With PBEsol in VASP, the mean nearest-neighbour distance and surface energy were calculated for 16 films with (110) faces. The results are listed in the table.

| crystal | crystal structure | film | mean nearest-neighbour distance (Å) | surface energy (J/m²) |
|---|---|---|---|---|
| Li3ICl2(110) | I4/mmm | 13.7 Å | 2.508 | 0.036 |
| CsI(110) | CsCl type | 9.6 Å | 3.874 | 0.131 |
| Mg2SeS(110) | P4/mmm | 10.6 Å | 2.587 | 0.402 |
| BaO2(110) | I4/mmm | 10.7 Å | 1.865 | 0.436 |
| Mg2Sn(110) | antifluorite | 4.8 Å | 2.878 | 0.623 |
| Sr2InPO6(110) | Fm-3m | 5.4 Å | 1.799 | 0.861 |
| Mg4Ni3(110) | C2/m | 11.4 Å | 2.475 | 1.190 |
| HfSnO4(110) | I4_1md | 4.8 Å | 1.971 | 1.342 |
| TiCoBi(110) | half-Heusler | 4.2 Å | 2.295 | 1.453 |
| TiTa2C3(110) | I4/mmm | 8.8 Å | 2.107 | 1.768 |
| Al2Ru(110) | I4/mmm | 8.8 Å | 2.544 | 1.971 |
| ZrGaCo2(110) | Heusler | 6.3 Å | 2.492 | 1.986 |
| TiRu2Sn(110) | Heusler | 6.6 Å | 2.598 | 2.277 |
| TiNiSi(110) | half-Heusler | 3.9 Å | 2.261 | 2.471 |
| Fe3Ni2(110) | C2/m | 7.5 Å | 2.331 | 2.789 |
| HfN(110) | rock salt | 6.4 Å | 2.162 | 3.075 |

Between surface energy and mean nearest-neighbour distance, no clear connection appears in this table. Of all entries, the mean nearest-neighbour distance of CsI(110) is largest (3.874 Å). That of Sr2InPO6(110) is smallest (1.799 Å).